**Calculated maximum shift of a host atom and density of states near the Fermi level of point defects in crystals that contain nickel**

The table lists maximum shift of a host atom and density of states near the Fermi level for 9 point defects in crystals that contain nickel, calculated with PBE in CP2K.

<table>
<tr><th>crystal</th><th>crystal structure</th><th>defect</th><th>max. shift of a host atom (Å)</th><th>DOS within 0.4 eV of the Fermi level (states/eV per atom)</th></tr>
<tr><td>NiS</td><td>NiAs type</td><td>S-on-Ni antisite, cell of 36 atoms</td><td>0.097</td><td>0.75</td></tr>
<tr><td>NiAs</td><td>NiAs type</td><td>As vacancy, cell of 31 atoms</td><td>0.155</td><td>0.64</td></tr>
<tr><td>NiRuGe4</td><td>R-3m</td><td>Ru-on-Ni antisite, cell of 24 atoms</td><td>0.049</td><td>0.52</td></tr>
<tr><td>NiSbTe4</td><td>P2/m</td><td>Ni vacancy, cell of 23 atoms</td><td>0.448</td><td>0.48</td></tr>
<tr><td>Al3Ni</td><td>Cmmm</td><td>Al vacancy (next to 10 Al and 2 Ni), cell of 31 atoms</td><td>0.203</td><td>0.45</td></tr>
<tr><td>TiNiSi4</td><td>R-3m</td><td>Ni vacancy, cell of 23 atoms</td><td>0.241</td><td>0.41</td></tr>
<tr><td>Co2NiSi6</td><td>P-3m1</td><td>Si vacancy (next to 4 Co), cell of 35 atoms</td><td>0.130</td><td>0.31</td></tr>
<tr><td>NiSi2</td><td>fluorite</td><td>N interstitial, cell of 25 atoms</td><td>0.339</td><td>0.28</td></tr>
<tr><td>CoNi3Si8</td><td>Pm-3m</td><td>Co interstitial, cell of 25 atoms</td><td>2.659</td><td>0.24</td></tr>
</table>

Across the table, the maximum shift of a host atom ranges from 0.049 Å for the Ru-on-Ni antisite in NiRuGe4 to 2.659 Å for the Co interstitial in CoNi3Si8. Crystals with a larger maximum shift of a host atom tend to have a lower density of states near the Fermi level. Against the trend, the Ni vacancy in NiSbTe4, although its maximum shift of a host atom (0.448 Å) is larger than that of the Si vacancy in Co2NiSi6 (0.130 Å), has a density of states near the Fermi level of 0.48 states/eV per atom, which is higher than the 0.31 states/eV per atom of the Si vacancy in Co2NiSi6.